The table below lists the gap between filled and empty levels and maximum atomic spin moment of 9 niobium-doped crystals, all of which were calculated with HSE06 in VASP 6.6.1. As a preliminary step, the crystal structures had been relaxed with r2SCAN, and these structures were then used unchanged.

| crystal | crystal structure | defect | gap between filled and empty levels (eV) | max. spin moment of an atom (μB) |
|---|---|---|---|---|
| Cu2WP2Cl2 | – | Nb-doped, sheet, cell of 28 atoms | 1.077 | 0.194 |
| GeO2 | Pbcn | Nb-doped, cell of 24 atoms | 0.665 | 0.765 |
| GaCuSe2 | I-42d | Nb-doped, cell of 40 atoms | 1.124 | 1.435 |
| LiTaO3 | R3c | Nb-doped, cell of 40 atoms | 1.091 | 1.156 |
| ZrHfGe2O8 | P422 | Nb-doped, cell of 48 atoms | 2.921 | 0.876 |
| TiSiO4 | F-43m | Nb-doped, cell of 24 atoms | 0.000 | 0.662 |
| Li2ZrTeO6 | R3 | Nb-doped, cell of 40 atoms | 0.487 | 0.257 |
| HfTiO4 | P2_12_12 | Nb-doped, cell of 24 atoms | 0.494 | 0.661 |
| ZnSnP2 | I-42d | Nb-doped, cell of 32 atoms | 0.660 | 0.668 |

Of all the crystals listed, Nb-doped ZrHfGe2O8 shows the largest gap between filled and empty levels (2.921 eV) and Nb-doped TiSiO4 the smallest (0.000 eV). A general tendency emerges from the data, in that a larger gap between filled and empty levels is usually found in crystals with a larger maximum atomic spin moment. Not all crystals follow the trend, as Nb-doped TiSiO4 and Nb-doped Cu2WP2Cl2 show. The maximum atomic spin moment is larger for Nb-doped TiSiO4 (0.662 μB versus 0.194 μB), but the gap between filled and empty levels of Nb-doped TiSiO4, 0.000 eV, is smaller than that of Nb-doped Cu2WP2Cl2, 1.077 eV.